Films with (11-20) faces: electron affinity, ionisation energy and band gap

The table lists the electron affinity, ionisation energy and band gap of 7 films with (11-20) faces, calculated with LDA in GPAW. The calculations start from structures that had already been relaxed with r2SCAN.

```
crystal         crystal structure              film  electron affinity (eV)  ionisation energy (eV)  band gap (eV)
CuSiAsS(11-20)                R3m             9.4 Å                     5.0                   5.330           0.31
Si(11-20)                     R-3  16.4 Å, H-capped                     4.2                   4.465           0.26
AlP(11-20)               wurtzite            15.4 Å                     4.0                   5.824           1.80
Zn2TeSe(11-20)               P3m1             6.3 Å                     3.8                   5.874           2.05
SrAlSnH(11-20)               P3m1             8.9 Å                     3.7                   4.120           0.40
MgZnTe2(11-20)                R3m             6.6 Å                     3.7                   5.675           1.96
Ca2PI(11-20)                 R-3m             4.3 Å                     2.7                   4.184           1.49
```

Crystals with higher ionisation energies mostly have larger band gaps as well. CuSiAsS(11-20) and Ca2PI(11-20) go against this. CuSiAsS(11-20) has the higher ionisation energy (5.330 eV against 4.184 eV), yet its band gap, 0.31 eV, is smaller than that of Ca2PI(11-20), 1.49 eV. For SrAlSnH(11-20) the ionisation energy is 4.120 eV, for Ca2PI(11-20) it is 4.184 eV, almost the same. The band gap, by contrast, is 0.40 eV for SrAlSnH(11-20) and 1.49 eV for Ca2PI(11-20). The band gap ranges from 0.26 eV for Si(11-20) to 2.05 eV for Zn2TeSe(11-20).